### Substitution energy, gap between filled and empty levels and distance to the site's neighbours for a set of nitrogen-doped crystals

Listed here are 9 nitrogen-doped crystals together with their substitution energy, gap between filled and empty levels and distance to the site's neighbours. The calculations used PBE as implemented in VASP.

| crystal | crystal structure | defect | substitution energy (eV) | gap between filled and empty levels (eV) | mean distance to neighbours (Å) |
|---|---|---|---|---|---|
| Ag2O | P4_2/nnm | N-doped, −1.6% biaxial strain in the (001) plane, cell of 24 atoms | 3.0 | 0.000 | 2.02 |
| Si5PbC6 | P3m1 | N-doped, cell of 36 atoms | -0.4 | 0.000 | 1.95 |
| SiC4 | R3m | N-doped, cell of 40 atoms | -0.7 | 0.000 | 1.81 |
| SiC | I-4m2 | N-doped, +1% biaxial strain in the (001) plane, cell of 32 atoms | -0.4 | 0.000 | 1.93 |
| Si3Ge | R-3m | N-doped, cell of 32 atoms | 1.6 | 0.000 | 2.06 |
| SiGe | zinc blende | N-doped, cell of 32 atoms | 1.6 | 0.000 | 2.03 |
| In2TeC | R3m | N-doped, cell of 28 atoms | -0.9 | 0.000 | 2.34 |
| SnSiO4 | Cmmm | N-doped, cell of 24 atoms | 4.5 | 0.557 | 1.80 |
| YNbO4 | P2/c | N-doped, cell of 24 atoms | 5.1 | 0.795 | 1.98 |

Crystals with a larger gap between filled and empty levels mostly have a higher substitution energy as well. Substitution energy ranges from -0.9 eV for N-doped In2TeC up to 5.1 eV for N-doped YNbO4.